Minimum direct gap, mean nearest-neighbour distance and ionisation energy for a set of films with (10-10) faces

For each of 10 films with (10-10) faces, the table gives minimum direct gap, mean nearest-neighbour distance and ionisation energy. Values are results of LDA calculations carried out with Quantum ESPRESSO 7.5.

```
crystal          crystal structure                     film  minimum direct gap (eV)  mean nearest-neighbour distance (Å)  ionisation energy (eV)
Al4SbAs3(10-10)                  –  14 Å, Sb at the surface                      0.8                               2.4494                    4.63
Ga3SbAs2(10-10)                  –  10 Å, Sb at the surface                      0.3                               2.4428                    4.30
AlAs(10-10)                      –  14 Å, As at the surface                      1.6                               2.4120                    5.50
GaAs(10-10)                      –  10 Å, As at the surface                      1.0                               2.4004                    5.09
Al4As3P(10-10)                   –   14 Å, P at the surface                      1.6                               2.3778                    5.63
Ga3As2P(10-10)                   –   10 Å, P at the surface                      1.1                               2.3538                    5.37
Al4As3N(10-10)                   –   14 Å, N at the surface                      0.9                               2.2358                    4.93
ZnS(10-10)                  P6_3mc                   10.8 Å                      1.0                               2.2177                    5.29
InN(10-10)                wurtzite                    6.1 Å                      0.6                               2.0445                    5.44
GaInO3(10-10)             P6_3/mmc                    5.7 Å                      1.5                               1.9380                    6.65
```

There is a tendency for the ionisation energy to be higher in crystals whose minimum direct gap is larger, with some exceptions. The tendency does not hold for GaAs(10-10) compared with InN(10-10). With a larger minimum direct gap (1.0 eV, against 0.6 eV for InN(10-10)), GaAs(10-10) has a lower ionisation energy, 5.09 eV against 5.44 eV.